Calculated values of the work function and density of states near the Fermi level are reported here for 12 films that contain molybdenum. All calculations were carried out in GPAW at the r2SCAN level. Prior to these calculations, all structures were relaxed with PBE.

```
crystal	crystal structure	film	work function (eV)	DOS within 0.2 eV of the Fermi level (states/eV per atom)
Al2Mo3Ge4(001)	–	12 Å, Al at the surface	3.48	0.75
TaWMo2(010)	–	9 Å, W at the surface	4.62	0.70
VMoH(010)	Cm	7.9 Å	3.93	0.59
MoB2(11-20)	R-3m	4.5 Å	4.92	0.30
W2MoSi6(010)	Fmmm	7.9 Å	4.58	0.47
WMoSi4(100)	C2/m	15.8 Å	4.61	0.22
Nb2ReMo2(100)	–	13 Å, Re at the surface	4.49	0.67
Ta2Mo3(001)	–	8 Å, Ta at the surface	4.06	1.08
Nb2Mo3(100)	–	13 Å, Mo at the surface	4.00	0.72
WMoC(010)	Pna2_1	6.1 Å	4.25	0.67
W4Mo(110)	C2/m	8.5 Å	4.42	0.71
MoP2(010)	Cmc2_1	5.6 Å	4.99	0.49
```

The smallest work function was calculated for Al2Mo3Ge4(001) and the largest for MoP2(010), with values of 3.48 eV and 4.99 eV respectively. A tendency is seen for the density of states near the Fermi level to fall as the work function rises: a larger work function mostly goes with a lower density of states near the Fermi level.

One exception is given by W4Mo(110), whose work function (4.42 eV) is larger than that of VMoH(010) (3.93 eV) while its density of states near the Fermi level (0.71 states/eV per atom) is higher than that of VMoH(010) (0.59 states/eV per atom). A clear difference in density of states near the Fermi level is found between TaWMo2(010) (0.70 states/eV per atom) and WMoSi4(100) (0.22 states/eV per atom), despite a nearly identical work function of 4.62 eV and 4.61 eV.